**Table of maximum atomic spin moment and gap between filled and empty levels for selenium-doped crystals that contain chlorine**

This memo reports maximum atomic spin moment and gap between filled and empty levels for 6 selenium-doped crystals that contain chlorine. All values come from HSE06 calculations in VASP. Before these runs, PBE relaxes each crystal structure.

```
crystal	crystal structure	defect	max. spin moment of an atom (μB)	gap between filled and empty levels (eV)
Cs2Rb2PCl	R-3m	Se-doped, cell of 24 atoms	0.14	0.34
K2PtCl4	P4/mmm	Se-doped, cell of 28 atoms	0.41	1.48
Li3BrCl2	P3m1	Se-doped, cell of 48 atoms	0.52	0.00
NaLiCl2O8	Amm2	Se-doped, cell of 24 atoms	0.25	0.51
LaCl3	P6_3/m	Se-doped, cell of 24 atoms	0.51	1.85
CsCl	rock salt	Se-doped, cell of 32 atoms	0.52	1.57
```

The gap between filled and empty levels gives no useful indication of the maximum atomic spin moment here.